All values in this table were calculated with PBE+D3(BJ), using CP2K 2026.2. It covers the Poisson's ratio, transverse speed of sound and elastic constant C11 of 6 crystals with the cubic perovskite structure.

```
crystal  Poisson's ratio  transverse speed of sound (km/s)  C11 (GPa)
CsPbBr3             0.31                              1.42       50.1
CsPbI3              0.30                              1.31       42.5
SrSnO3              0.22                              3.87      267.1
CsPbCl3             0.31                              1.62       56.9
CsPbF3              0.31                              1.78       86.1
KBiO3               0.19                              3.27      224.7
```

Every crystal held the same position whether ordered by elastic constant C11 or by transverse speed of sound. The elastic constant C11 ranged from 42.5 GPa for CsPbI3 to 267.1 GPa for SrSnO3. Replacing one element by the next one down its group lowered the elastic constant C11 each time (CsPbF3 86.1 GPa, CsPbCl3 56.9 GPa, CsPbBr3 50.1 GPa, CsPbI3 42.5 GPa).